We ran PBEsol calculations in Quantum ESPRESSO for 8 crystals that contain oxygen, and the table shows the resulting formation energy and effective electron mass.

```
crystal         structure  formation energy (eV/atom)  electron mass (mₑ)
Y2InCu3O6            C2/m                       -1.99                 0.8
RbClO4               Cmcm                       -0.77                 0.6
CaO             rock salt                       -3.05                 0.5
SrCaHf2O6           Fm-3m                       -3.36                 0.5
K2Na2Cl2O          I4/mmm                       -1.51                 0.4
YAl3O6                 R3                       -3.18                 0.4
Mg2Ge3O8             C2/m                       -2.11                 0.3
Zn3AlGa2In3O12         Cm                       -1.85                 0.2
```

The highest formation energy in this set belongs to RbClO4 (-0.77 eV/atom). The lowest belongs to SrCaHf2O6 (-3.36 eV/atom). We see no clear connection between formation energy and effective electron mass across these crystals.